# Table of mean nearest-neighbour distance and Fermi velocity: crystals of two elements

Below are the mean nearest-neighbour distance and Fermi velocity of 6 crystals of two elements, as calculated using WC in Quantum ESPRESSO. The mean atomic mass column comes from the formula alone and involves no calculation.

```
crystal           mean nearest-neighbour distance (Å)  mean Fermi velocity (×10⁵ m/s)  mean atomic mass (u)
AgRe2 (Fmmm)                                    2.619                           6.601                   160
FeRh (CsCl type)                                2.575                           3.049                    79
NiCu (P4/mmm)                                   2.467                           2.554                    61
LiZr (CsCl type)                                2.881                           3.318                    49
ScS (rock salt)                                 2.578                           7.516                    39
MgAl (Fd-3m)                                    2.917                           9.980                    26
```

The data suggest that the Fermi velocity is generally higher for crystals with a larger mean nearest-neighbour distance. Compare LiZr with ScS: mean nearest-neighbour distance 2.881 Å against 2.578 Å, Fermi velocity 3.318 ×10⁵ m/s against 7.516 ×10⁵ m/s. Here the larger mean nearest-neighbour distance comes with a lower Fermi velocity, contrary to the tendency. The largest mean nearest-neighbour distance belongs to MgAl (2.917 Å) and the smallest to NiCu (2.467 Å).